## Computed elastic constant C11, Young's modulus and elastic constant C13 for crystals of space group P3m1

For 13 crystals of space group P3m1, the elastic constant C11, Young's modulus and elastic constant C13 given here were obtained from PET-OMAD-S calculations carried out with UPET.

```
crystal,C11 (GPa),Young's modulus (GPa),C13 (GPa)
CaPb2BiAs,44.5,13,30
Cd2TeS,65.3,33,35
CuAgPdSb,95.3,36,102
AlGaBiAs,78.0,59,30
GaIn2As3,97.1,71,31
Ga3InB2Sb6,89.2,72,33
LuInN2,172.6,111,94
AlCuAg,173.8,133,66
ScGa2In3N6,224.2,149,94
AlWN2,357.7,250,140
TiMoCN,485.5,395,168
TaNb4CN4,508.2,445,157
Ta2WMoN4,595.1,548,186
```

The elastic constant C11 and the Young's modulus tend to rise together: where the elastic constant C11 is higher, the Young's modulus is mostly higher too. This is not without exceptions. CuAgPdSb, whose elastic constant C11 of 95.3 GPa is higher than that of AlGaBiAs (78.0 GPa), has a Young's modulus of 36 GPa, which is lower than the 59 GPa of AlGaBiAs. Taken separately, the 6 crystals that contain nitrogen average 316 GPa in Young's modulus, and the rest average 60 GPa.